## Crystals of space group Pmn2_1 compared by effective hole mass and formation energy

Here we compare 6 crystals of space group Pmn2_1. We calculate their effective hole mass and formation energy with PBEsol, using Quantum ESPRESSO.

```
crystal    hole mass (mₑ)  formation energy (eV/atom)
AlInAs2               0.1                      -0.306
Al2AsP                0.3                      -0.503
Li2CdGeS4             0.8                      -0.872
HfGeO4                1.7                      -2.629
KLaC2O6               2.1                      -2.238
WSnO5                 2.4                      -1.830
```

Where the effective hole mass is larger, the formation energy tends to be lower. WSnO5 and HfGeO4 break the tendency. The effective hole mass is larger for WSnO5 (2.4 mₑ, against 1.7 mₑ), while the formation energy is higher for WSnO5 (-1.830 eV/atom, against -2.629 eV/atom).

AlInAs2 has the highest formation energy in the table, -0.306 eV/atom, and HfGeO4 has the lowest formation energy, -2.629 eV/atom. If we take the 3 crystals that contain oxygen, their formation energy averages -2.232 eV/atom. The rest average -0.560 eV/atom.